Calculated band gap, ionisation energy and electron affinity for sheets that contain indium

The 8 sheets that contain indium in this table are compared by band gap, ionisation energy and electron affinity. The calculations used r2SCAN+rVV10 and were run in VASP. The structures used here come from an earlier relaxation with PBE+D3(BJ).

| crystal | form | band gap (eV) | ionisation energy (eV) | electron affinity (eV) |
|---|---|---|---|---|
| Ga2InSe2S | single layer | 2.3 | 6.2 | 3.863 |
| InClO | single layer | 3.2 | 8.0 | 4.807 |
| GaInTe2 | single layer | 1.8 | 5.7 | 3.870 |
| InTe | parallel, Te over Te | 1.5 | 5.4 | 3.922 |
| InBrO | single layer | 2.9 | 7.6 | 4.633 |
| InS | turned 180°, S over S | 2.0 | 6.5 | 4.501 |
| In2TeSe | 2 layers | 1.2 | 5.4 | 4.274 |
| InAgI4 | single layer | 1.0 | 5.8 | 4.822 |

Among the 3 crystals that contain tellurium, the ionisation energy averages 5.5 eV, and among the others it averages 6.8 eV. Crystals with a larger band gap tend to have a higher ionisation energy. Compare InTe (band gap 1.5 eV, ionisation energy 5.4 eV) with InAgI4 (band gap 1.0 eV, ionisation energy 5.8 eV). The band gap is larger for InTe, but the ionisation energy is lower, contrary to the tendency.